# Calculated density and mean nearest-neighbour distance: crystals that contain tantalum

The table below collects the density and mean nearest-neighbour distance for 10 crystals that contain tantalum, computed with PBEsol in VASP. The mean atomic mass column isn't a calculated result, since it simply follows from the formula.

```
crystal            structure  density (g/cm³)  mean nearest-neighbour distance (Å)  mean atomic mass (u)
HfTa3O8                 Pmmm             9.89                                2.024                  70.8
Ta4NbW3C4                 Pm            14.94                                2.139                 118.0
CaTaO3      cubic perovskite             7.05                                2.159                  53.8
Hf2Ta3N5                R-3m            14.92                                2.206                  97.0
Zr3Ta2C5               P-6m2             9.31                                2.292                  69.6
TaSbS5                  I4mm             3.33                                2.352                  66.1
NaLiTa2S6                R32             4.90                                2.441                  58.4
Ti2TaNbCu4            P4/mmm             9.04                                2.643                  78.0
TaAg3                 P4/mmm            12.22                                2.771                 126.1
TaAu3                  Fm-3m            18.92                                2.802                 193.0
```

If we look down the density column, TaAu3 has the highest density, 18.92 g/cm³, while TaSbS5 has the lowest density, 3.33 g/cm³. As a rough rule in this table, a higher mean atomic mass goes along with a higher density, with some exceptions. One exception is TaSbS5 against CaTaO3: TaSbS5 has the higher mean atomic mass (66.1 u against 53.8 u), yet its density is lower, 3.33 g/cm³ against 7.05 g/cm³. Even with heavier atoms, TaSbS5 comes out less dense than CaTaO3. Its atoms take up more room (32.96 Å³ against 12.68 Å³), and with density being mean atomic mass over volume per atom, that is what does it.